**Crystals that contain lead: computed Poisson's ratio and band gap**

The following table holds the Poisson's ratio and band gap of 10 crystals that contain lead. All values come from calculations with PBEsol in the unnamed code.

```
crystal               Poisson's ratio  band gap (eV)
FeCo2Pb (Heusler)              0.4010            0.0
GePb2C (P-4m2)                 0.3931            0.0
RhPb (NiAs type)               0.3601            0.0
MgCdPb2P4 (I-4)                0.3140            0.0
Ge3Pb2C (P3m1)                 0.3051            0.0
In3Ru2Pb (Pmna)                0.2847            0.0
SrHf2PbO6 (P4/mmm)             0.2676            3.2
Pb6Te2Se3S (P3m1)              0.2628            0.3
Pb3TeSeS (P3m1)                0.2623            0.3
Na2PbO2 (P2_12_12_1)           0.2091            2.2
```

FeCo2Pb gives the highest Poisson's ratio, 0.4010. At the other end, Na2PbO2 gives 0.2091. In most cases a higher Poisson's ratio comes with a smaller band gap. A comparison of SrHf2PbO6 and Pb3TeSeS runs against this tendency. SrHf2PbO6 has the higher Poisson's ratio of the two (0.2676 against 0.2623), while its band gap (3.2 eV) is larger than that of Pb3TeSeS (0.3 eV).